**Results for crystals that contain titanium: elastic constant C12 and maximum zone-centre phonon frequency without LO shift**

Using PET-OMat-S in UPET 0.3.1, we obtain the elastic constant C12 and maximum zone-centre phonon frequency without LO shift of 9 crystals that contain titanium. The table below lists the results.

| crystal | structure | C12 (GPa) | max. phonon at Γ, no LO shift (cm⁻¹) |
|---|---|---|---|
| Ti4FeS8 | F-43m | 63 | 367 |
| K2TiWO6 | P4/mmm | 76 | 776 |
| HfTiFe4 | F-43m | 82 | 369 |
| TiNbAl2Ni4 | P4/mmm | 97 | 326 |
| SrTiO3 | cubic perovskite | 98 | 509 |
| TiCrSiC | R3m | 108 | 680 |
| TiAl3Co4 | Im-3m | 149 | 364 |
| HfTi2MnO6 | R3 | 149 | 562 |
| LaTi2PbO6 | R32 | 169 | 658 |

The table shows no clear relation between the maximum zone-centre phonon frequency without LO shift and the elastic constant C12. The maximum zone-centre phonon frequency without LO shift is highest for K2TiWO6, at 776 cm⁻¹, and lowest for TiNbAl2Ni4, at 326 cm⁻¹.